Calculations with r2SCAN+D3(BJ) in VASP give the mean nearest-neighbour distance, band gap, lattice parameter c and formation energy of 6 crystals of space group P6_3mc that contain bismuth. The table collects the results.

| crystal | mean nearest-neighbour distance (Å) | band gap (eV) | c (Å) | formation energy (eV/atom) |
|---|---|---|---|---|
| NbSi2Bi | 2.54 | 0.00 | 15.27 | 0.698 |
| TaBiC2 | 2.12 | 0.98 | 14.75 | 0.608 |
| NbBiC2 | 2.12 | 0.55 | 14.68 | 0.670 |
| VBiC2 | 2.02 | 0.23 | 14.11 | 0.831 |
| BiTeCl | 2.99 | 1.51 | 12.62 | -0.701 |
| BiTeF | 2.69 | 1.28 | 10.77 | -1.217 |

Of all entries, NbSi2Bi has the largest lattice parameter c (15.27 Å). At the other end stands BiTeF, with 10.77 Å. An inverse trend is visible. Crystals with a larger lattice parameter c mostly show a smaller band gap. TaBiC2 is an exception. Its lattice parameter c is larger than that of VBiC2 (14.75 Å against 14.11 Å). Yet its band gap, 0.98 eV, is larger than that of VBiC2, 0.23 eV. A single element changes in the series VBiC2 14.11 Å, NbBiC2 14.68 Å, TaBiC2 14.75 Å, each time to the one below it. The lattice parameter c goes up each time.